The band gaps shown in the table for 6 crystals that contain beryllium are not measured but computed, using B1WC as implemented in VASP 6.6.1. It should be kept in mind that the geometries come from a prior relaxation with r2SCAN. While the other values are calculated, the mean atomic mass simply follows from the chemical formula of each crystal.

| crystal | structure | mean atomic mass (u) | band gap (eV) |
|---|---|---|---|
| Na2BeSnS4 | I-4 | 38 | 3.417 |
| BeAu2SnS4 | I-4 | 81 | 0.907 |
| BeSiN2 | I-42d | 16 | 4.763 |
| Be2TeSe | P-4m2 | 56 | 2.680 |
| Li2BeSnS4 | I-4 | 34 | 3.613 |
| BeAg2SnS4 | I-4 | 59 | 1.999 |

The order of the crystals by band gap is the precise reverse of their order by mean atomic mass. BeSiN2 stands out with a band gap of 4.763 eV, the largest in the table, while the band gap of BeAu2SnS4, at 0.907 eV, is the smallest.